Table of band gap and effective hole mass for crystals that contain arsenic

Scope: 12 crystals that contain arsenic. Quantities: band gap and effective hole mass. Method: PBE+D3, run in GPAW 26.7.0. Structures: relaxed in advance with PBE, not with the method used for these values. Mean atomic mass is derived from the formula, not from the calculations.

```
crystal        structure  band gap (eV)  mean atomic mass (u)  hole mass (mₑ)
Ga4In4As3P5           Cm            0.3                    70           0.072
Al2AsP             P-4m2            1.5                    40           0.290
AlGa3In2As3P3         P1            0.7                    65           0.132
LiAsSe2               Cc            0.7                    60           0.665
Al3Ga2As2P3           Cm            1.5                    46           0.241
AlGa3In2As5P          P1            0.3                    73           0.072
AlGa3In2AsP5          P1            1.1                    58           0.184
Al2SbAs              R3m            0.4                    63           0.176
Ga2AsP             P-4m2            0.9                    61           0.129
Al2AsP                Pm            1.3                    40           0.286
Al4GaInAs4P2        Pmm2            1.4                    55           0.217
Al7Sb2As2P3           P1            1.3                    48           0.319
```

The 7 crystals that contain gallium have a mean effective hole mass of 0.150 mₑ. The others average 0.347 mₑ. The effective hole mass and the mean atomic mass tend to move in opposite directions. Where the effective hole mass is larger, the mean atomic mass is mostly lower. LiAsSe2 departs from the tendency relative to Al3Ga2As2P3: a larger effective hole mass (0.665 mₑ against 0.241 mₑ) with a higher mean atomic mass (60 u against 46 u).

Calculated with PBE+D3, band gaps usually come out below the measured values. Calculations of this kind say nothing about whether each crystal can be made, and some of these crystals exist only on paper.